Calculations with r2SCAN+D3(BJ) in VASP supply the mean nearest-neighbour distances of 11 crystals that contain chlorine, which the following table sets side by side. The mean atomic mass does not come from the calculations. It follows directly from the chemical formula.

| crystal | structure | mean atomic mass (u) | mean nearest-neighbour distance (Å) |
|---|---|---|---|
| Be2BrCl3 | Cm | 34.0 | 2.0527 |
| Zn3Cu2Cl2O4 | I4/mmm | 41.6 | 2.1168 |
| Cu2SeCl2 | Pmmm | 55.4 | 2.2363 |
| HfSnCl8 | P-1 | 58.1 | 2.3800 |
| ZnSCl | P2_1/m | 44.3 | 2.3863 |
| ZrCl3 | P6_3/mcm | 49.4 | 2.5432 |
| RbK3Se2Br6Cl6 | R3m | 58.5 | 2.6892 |
| YCl | wurtzite | 62.2 | 2.6982 |
| SnSbCl | P3m1 | 92.0 | 2.8981 |
| HgCl | rock salt | 118.0 | 2.9511 |
| K2BrCl | R-3m | 48.4 | 3.1697 |

Crystals with a larger mean nearest-neighbour distance mostly have a higher mean atomic mass as well. With a mean nearest-neighbour distance of 3.1697 Å, K2BrCl outranks RbK3Se2Br6Cl6 at 2.6892 Å. Its mean atomic mass, however, comes out lower: 48.4 u for K2BrCl against 58.5 u for RbK3Se2Br6Cl6. No crystal here has a mean nearest-neighbour distance above that of K2BrCl, 3.1697 Å, and none falls below that of Be2BrCl3, 2.0527 Å.